The table below summarises the minimum direct gap, electron affinity, ionisation energy and mean nearest-neighbour distance of 7 films with (100) faces. All values were obtained from AM05 calculations performed in SIESTA.

```
crystal       crystal structure                     film  minimum direct gap (eV)  electron affinity (eV)  ionisation energy (eV)  mean nearest-neighbour distance (Å)
SrZnNF(100)              P4/nmm                    5.5 Å                      1.0                    2.21                    3.19                                2.165
BaIF(100)                P4/nmm                    6.9 Å                      3.7                    0.74                    4.47                                2.885
Cd2SeS(100)              Pmn2_1                    6.4 Å                      1.8                    3.78                    5.62                                2.524
NbCuO3(100)                C2/m                   10.2 Å                      1.5                    4.16                    5.66                                1.863
Ga3InO6(100)                  –  12 Å, In at the surface                      2.1                    4.80                    6.85                                1.898
Ga2O3(100)                    –  12 Å, Ga at the surface                      2.0                    5.06                    7.07                                1.881
TiSnO4(100)               I-4m2                    3.9 Å                      3.1                    5.01                    7.62                                1.914
```

A higher ionisation energy is, for the most part, accompanied by a larger electron affinity. BaIF(100) and SrZnNF(100) run counter to this tendency. The ionisation energy of BaIF(100) (4.47 eV) exceeds that of SrZnNF(100) (3.19 eV), whereas the electron affinity of BaIF(100) (0.74 eV) is smaller than that of SrZnNF(100) (2.21 eV). The 4 crystals that contain oxygen have a mean electron affinity of 4.76 eV, compared with 2.24 eV for the remainder. The electron affinity is largest for Ga2O3(100), at 5.06 eV, and smallest for BaIF(100), at 0.74 eV.